**Calculated mean nearest-neighbour distance and surface energy for a set of films that contain molybdenum**

The table lists 13 films that contain molybdenum. For each, the mean nearest-neighbour distance and surface energy come from PBE calculations run in the unnamed code.

| crystal | crystal structure | film | mean nearest-neighbour distance (Å) | surface energy (J/m²) |
|---|---|---|---|---|
| Na3WMo2O6(100) | C2/m | 5.1 Å | 2.0563 | 1.527 |
| TiRe2Mo(110) | Heusler | 8.8 Å | 2.6310 | 3.008 |
| MoN(10-10) | P6_3/mmc | 9.9 Å | 2.1288 | 1.891 |
| Zr2NbMoC4(010) | C2/m | 4.8 Å | 2.1620 | 2.939 |
| WMoSi4(100) | C2/m | 4.1 Å | 2.5226 | 2.208 |
| WMoN(110) | P2/m | 7.4 Å | 2.0995 | 2.249 |
| MoPbO4(001) | I4_1/a | 9.2 Å | 1.9167 | 0.236 |
| MoSiC2(11-20) | P6_3mc | 4.7 Å | 1.8697 | 1.711 |
| TiMo2Si6(001) | C222 | 13.0 Å | 2.5153 | 2.069 |
| TaMo(100) | Cmmm | 11.3 Å | 2.7000 | 3.231 |
| NiMoP2(10-10) | P6_3/mmc | 14.5 Å | 2.3242 | 1.619 |
| TiAl6Mo(010) | C2/m | 3.8 Å | 2.6166 | 1.851 |
| IrMoO5(010) | Amm2 | 9.9 Å | 1.8807 | 0.629 |

As a tendency, a larger mean nearest-neighbour distance goes with a higher surface energy. Compare TiAl6Mo(010) with Zr2NbMoC4(010): mean nearest-neighbour distance 2.6166 Å against 2.1620 Å, surface energy 1.851 J/m² against 2.939 J/m². The mean nearest-neighbour distance of TiAl6Mo(010) is larger, and still its surface energy is lower. For the 3 crystals that contain oxygen, the surface energy averages 0.797 J/m². The remaining crystals average 2.278 J/m². The surface energy is highest for TaMo(100) (3.231 J/m²) and lowest for MoPbO4(001) (0.236 J/m²).